### Crystals that contain tellurium: calculated effective electron mass and band gap

The table that follows reports the effective electron mass and band gap of 17 crystals that contain tellurium, each calculated with PBEsol in CP2K 2026.2. Before these calculations, the structures had been relaxed with r2SCAN.

```
crystal         structure  electron mass (mₑ)  band gap (eV)
Hg2PbTe2Se             Cm               0.130           0.35
In4Te5S                Cm               0.099           0.44
CdHg3Pb2Te4Se2         Cm               0.182           0.47
CdHgPbTe2Se            Cm               0.203           0.53
CdHg5Te6               P1               0.483           0.55
In4Te5O                Cm               0.133           0.56
WTeO6                P4mm               0.303           0.64
Zn4TeSe2S              Cm               0.098           0.69
Cd3HgPb2Te4Se2         Cm               0.221           0.73
Zn2CdTe3           Cmc2_1               0.065           0.84
Cs2TeI4Cl2         I4/mmm               0.373           1.38
Pb4TeSO10              Cm               0.507           1.65
BaSrTe4O12           Amm2               1.146           1.88
MgSn2TeO6           Fm-3m               0.476           1.91
BaMgTe2O7            Ama2               1.104           2.07
Sr2MgTeO6           Fm-3m               0.358           2.47
KPTeH2O3               Cm               0.532           2.93
```

There is a broad tendency for the band gap to be larger in crystals whose effective electron mass is larger. An exception is CdHgPbTe2Se: its effective electron mass is larger than that of Zn2CdTe3 (0.203 mₑ against 0.065 mₑ), yet its band gap is smaller (0.53 eV against 0.84 eV). Of all the entries, KPTeH2O3 reaches the largest band gap, 2.93 eV, whereas Hg2PbTe2Se shows the smallest, 0.35 eV.

Measured band gaps are usually larger than those obtained with PBEsol.